Calculated values: surface energy and work function of films that contain tellurium

Listed below are the surface energy and work function of 12 films that contain tellurium. All values were calculated with PBE in VASP 6.6.1.

\begin{tabular}{lrrrr}
\hline
crystal & crystal structure & film & surface energy (J/m²) & work function (eV) \\
\hline
Mn2TeS(11-20) & R3m & 8.3 Å & 0.295 & 4.641 \\
ReTeS(001) & F-43m & 15.3 Å & 0.487 & 4.709 \\
TaTe4(110) & P4/mcc & 14.1 Å & 0.173 & 3.922 \\
Nb3Te4(0001) & P6\_3/m & 3.7 Å & 0.428 & 4.263 \\
Rb2NiTe2(010) & Immm & 12.3 Å & 0.342 & 3.654 \\
InTe(10-10) & NiAs type & 3.7 Å & 0.258 & 4.131 \\
CrTe(11-20) & NiAs type & 6.2 Å & 0.519 & 4.261 \\
SnPbTeS(100) & Pmmn & 6.5 Å & 0.416 & 4.003 \\
ScSb3Te2Se(11-20) & R3m & 10.4 Å & 0.148 & 4.133 \\
CrAgTe2(11-20) & R3m & 6.2 Å & 0.346 & 4.867 \\
IrTe2(10-10) & CdI2 type & 6.8 Å & 0.534 & 4.631 \\
LaScTe(100) & P4/nmm & 4.4 Å & 0.860 & 3.146 \\
\hline
\end{tabular}

The work function ranges from 3.146 eV for LaScTe(100) to 4.867 eV for CrAgTe2(11-20). Across the table, the work function gives no clear indication of the surface energy.